### Lattice parameter a, density of states near the Fermi level and Fermi velocity for a set of crystals of space group P3m1 that contain carbon

Below are calculated values of the lattice parameter a, density of states near the Fermi level and Fermi velocity for 11 crystals of space group P3m1 that contain carbon. The method is LDA, and the program is SIESTA 5.4.2.

```
crystal  a (Å)  DOS within 0.2 eV of the Fermi level (states/eV per atom)  mean Fermi velocity (×10⁵ m/s)
GePbSeC   3.22                                                      0.333                            8.22
TaGeSnC   3.22                                                      0.470                            6.63
TiPbSeC   3.27                                                      0.411                            6.04
VGeSnC    3.09                                                      0.599                            5.00
GeSn2C    3.90                                                      0.195                            4.09
TaNbC     3.09                                                      0.327                            3.38
HfTaCN    3.03                                                      0.648                            3.29
ZrTaCN    3.04                                                      0.697                            3.00
TaVCN     2.87                                                      0.630                            3.00
TiWCN     2.87                                                      0.544                            2.39
NbVC      2.99                                                      0.613                            2.38
```

Crystals with a larger lattice parameter a mostly have a lower density of states near the Fermi level. There are exceptions. ZrTaCN does not fit the pattern when set beside TiWCN. Its lattice parameter a is larger (3.04 Å against 2.87 Å). Its density of states near the Fermi level is higher (0.697 states/eV per atom against 0.544 states/eV per atom).

The tendency also fails for TaGeSnC and TaNbC. Of the two, TaGeSnC has the larger lattice parameter a, 3.22 Å against 3.09 Å. Even so, its density of states near the Fermi level of 0.470 states/eV per atom is higher than the value of 0.327 states/eV per atom for TaNbC. Among the crystals, 4 contain nitrogen. Their mean density of states near the Fermi level is 0.630 states/eV per atom, against 0.421 states/eV per atom for the rest.